For 10 crystals that contain antimony I have put together the shear modulus and longitudinal speed of sound below. None of these numbers are measured. They come from PET-OMat-S calculations run in UPET 0.3.1. Only the mean atomic mass is not a calculated value here. It is taken from the formula of each crystal.

```
crystal           structure  mean atomic mass (u)  shear modulus (GPa)  longitudinal speed of sound (km/s)
VMnSbAs                P3m1                 75.64                37.45                                4.11
K2NbSbO6             P4/mmm                 38.89               109.74                                7.82
AlGaTl4Sb6               Pm                137.07                15.99                                2.98
Na3Sb              P6_3/mmc                 47.68                10.98                                3.51
Zr4Co4Sb3As           P-43m                 86.74                80.85                                5.55
AlB2Sb3               I-4m2                 68.98                32.91                                4.75
In12Bi2SbAs3P6           P1                 97.01                22.97                                3.77
In5BiSb4                 Cm                127.01                13.95                                3.03
Ni2SbBr               P-4m2                 79.76                13.22                                3.34
YSb             zinc blende                105.33                 2.40                                3.08
```

Of the crystals in the table, K2NbSbO6 has the highest longitudinal speed of sound (7.82 km/s) and AlGaTl4Sb6 the lowest longitudinal speed of sound (2.98 km/s). The longitudinal speed of sound and the shear modulus mostly move together in this table, with a higher longitudinal speed of sound usually meaning a higher shear modulus. The tendency does not hold for Na3Sb and AlGaTl4Sb6. Although Na3Sb has a higher longitudinal speed of sound (3.51 km/s against 2.98 km/s), its shear modulus (10.98 GPa) is lower than that of AlGaTl4Sb6 (15.99 GPa).